A table of density and mean nearest-neighbour distance for crystals of space group P4/nmm

Using PET-OMat-S in UPET, we calculated the density and mean nearest-neighbour distance of 19 crystals of space group P4/nmm, and the results are listed below. The column for mean atomic mass is taken from the formula of each crystal, not from the calculations.

```
crystal   density (g/cm³)  mean atomic mass (u)  mean nearest-neighbour distance (Å)
CaFePF              4.058                    36                               2.2717
CoNiSi4             4.909                    38                               2.3140
YOF                 5.028                    41                               2.3326
AlCu                5.510                    45                               2.5450
CaFeAsF             4.946                    47                               2.3296
ZrCuSi2             5.633                    53                               2.5581
TiGe                6.037                    60                               2.5980
MnCoAs              7.842                    63                               2.4003
ScHgC2              6.795                    67                               1.8438
NbCr2WN2           10.245                    68                               2.0745
BaMg2Sb2            4.633                    86                               3.0694
PbClF               6.857                    87                               2.7495
FeBiAsO             8.829                    89                               2.3431
SrPd2As2            7.299                    90                               2.7188
HfBrCl              7.199                    98                               2.7927
ZrAg                8.154                   100                               2.9228
Ta2Ni3             13.010                   108                               2.5915
LiLaBi2             8.125                   141                               3.1079
TaPt               18.410                   188                               2.7116
```

For mean nearest-neighbour distance, the extremes are LiLaBi2 (3.1079 Å), with the largest value, and ScHgC2 (1.8438 Å), with the smallest value. On the whole, mean atomic mass and mean nearest-neighbour distance go together here: where the mean atomic mass is higher, the mean nearest-neighbour distance is usually larger too. Exceptions exist. Take NbCr2WN2: its mean atomic mass, 68 u, is higher than that of AlCu, 45 u. Yet its mean nearest-neighbour distance, 2.0745 Å, is smaller than that of AlCu, 2.5450 Å. Calculations of this kind say nothing about whether all these crystals can be made. Some of them exist only as predictions.